On the net spin moments per atom of crystals that contain iron

The following table gives the calculated net spin moments per atom of 8 crystals that contain iron. The calculations were carried out with HSEsol in the unnamed code. The crystal structures had been relaxed beforehand with PBE. The column of mean atomic masses is derived from the formulae and does not depend on the calculations.

```
crystal    structure  mean atomic mass (u)  net moment per atom (μB)
LaFeO3          R-3c                    49                       1.0
Ba2FeMoO6      Fm-3m                    52                       0.4
ZnFeNiO4        Imma                    35                       0.0
FeNiH4          Cmmm                    20                       0.4
Nd2FeO4       I4/mmm                    58                       1.4
AlFe6AsN2      I-42m                    46                       0.6
FeO         P4_2/mmc                    36                       1.0
FeNiF4          Cmmm                    32                       0.3
```

The net spin moment per atom tends to be larger where the mean atomic mass is higher. The tendency does not hold for Ba2FeMoO6 and FeO. Here Ba2FeMoO6 has the higher mean atomic mass (52 u, against 36 u for FeO), but its net spin moment per atom, 0.4 μB, is smaller than the 1.0 μB found for FeO. A further exception is provided by ZnFeNiO4 and FeNiH4. The higher mean atomic mass is found for ZnFeNiO4 (35 u against 20 u), yet its net spin moment per atom of 0.0 μB is smaller than the 0.4 μB obtained for FeNiH4. Averaged over the 3 crystals that contain nickel, the net spin moment per atom amounts to 0.2 μB. For the rest of the table the corresponding mean is 0.9 μB.